## Crystals of space group F-43m: elastic constant C12, volume per atom and elastic constant C44

This data set holds 12 crystals of space group F-43m with their elastic constant C12, volume per atom and elastic constant C44, all calculated with PBEsol using the unnamed code.

<table>
<tr><th>crystal</th><th>C12 (GPa)</th><th>volume per atom (Å³)</th><th>C44 (GPa)</th></tr>
<tr><td>TiTaAlW</td><td>169</td><td>15.97</td><td>92</td></tr>
<tr><td>Fe2IrSn</td><td>195</td><td>14.12</td><td>93</td></tr>
<tr><td>LiScCo4Se8</td><td>70</td><td>18.86</td><td>33</td></tr>
<tr><td>HfMnIrGe</td><td>160</td><td>14.40</td><td>67</td></tr>
<tr><td>ZrNi4Cu</td><td>147</td><td>12.19</td><td>106</td></tr>
<tr><td>NbMnInCo</td><td>151</td><td>14.06</td><td>99</td></tr>
<tr><td>CdAu5</td><td>128</td><td>18.66</td><td>37</td></tr>
<tr><td>Cu2AgSn</td><td>119</td><td>15.51</td><td>35</td></tr>
<tr><td>MnAlFeAu</td><td>159</td><td>13.45</td><td>100</td></tr>
<tr><td>NbVMo2</td><td>152</td><td>15.19</td><td>62</td></tr>
<tr><td>TaAlWMo</td><td>221</td><td>15.78</td><td>103</td></tr>
<tr><td>MnCoIrSi</td><td>218</td><td>12.14</td><td>121</td></tr>
</table>

Where the volume per atom was larger, the elastic constant C44 was mostly lower. An example that did not follow was TaAlWMo against Fe2IrSn. The volume per atom was 15.78 Å³ for TaAlWMo and 14.12 Å³ for Fe2IrSn, yet the elastic constant C44 of TaAlWMo (103 GPa) was higher than that of Fe2IrSn (93 GPa). The 4 crystals that contain manganese averaged 13.51 Å³ in volume per atom, while all other crystals averaged 15.79 Å³.